**Numerical experiment: band gap on the k-point mesh and maximum atomic spin moment of crystals of three elements**

In this experiment 8 crystals of three elements were calculated with PBE+U in VASP, and their band gap on the k-point mesh and maximum atomic spin moment are set out below. Gaps under 0.1 eV are given as zero. Unlike the other quantities, the mean atomic mass requires no calculation beyond the formula.

\begin{tabular}{lrrr}
\hline
crystal & gap on the k-point mesh (eV) & mean atomic mass (u) & max. spin moment of an atom (μB) \\
\hline
Al2Co2O5 (P6\_3/mmc) & 1.9 & 27.98 & 2.7 \\
K5MnF9 (Pmc2\_1) & 1.4 & 28.09 & 3.0 \\
CrFeF5 (P-1) & 2.7 & 28.98 & 3.8 \\
KMn8O13 (R-3) & 0.0 & 31.21 & 4.0 \\
EuZnCl4 (Pnna) & 2.9 & 59.86 & 6.7 \\
Gd2Ga8Rh (P4/mmm) & 0.0 & 88.65 & 6.9 \\
Eu5NiSn3 (P6\_3/mcm) & 0.0 & 130.51 & 6.8 \\
EuInAu (Pnma) & 0.0 & 154.58 & 6.8 \\
\hline
\end{tabular}

- The maximum atomic spin moment and the mean atomic mass broadly go together: crystals whose maximum atomic spin moment is larger mostly have a higher mean atomic mass.
- The tendency fails for Gd2Ga8Rh relative to EuInAu: the maximum atomic spin moment is larger for Gd2Ga8Rh (6.9 μB, as against 6.8 μB), whereas the mean atomic mass is lower (88.65 u, as against 154.58 u).
- For the 3 crystals that contain europium, the mean maximum atomic spin moment comes to 6.8 μB. The remaining crystals average 4.1 μB.
- EuZnCl4 and Eu5NiSn3 are close in maximum atomic spin moment, at 6.7 μB and 6.8 μB, yet distinctly apart in mean atomic mass, at 59.86 u and 130.51 u.
- The maximum atomic spin moment ranges from 2.7 μB for Al2Co2O5 to 6.9 μB for Gd2Ga8Rh.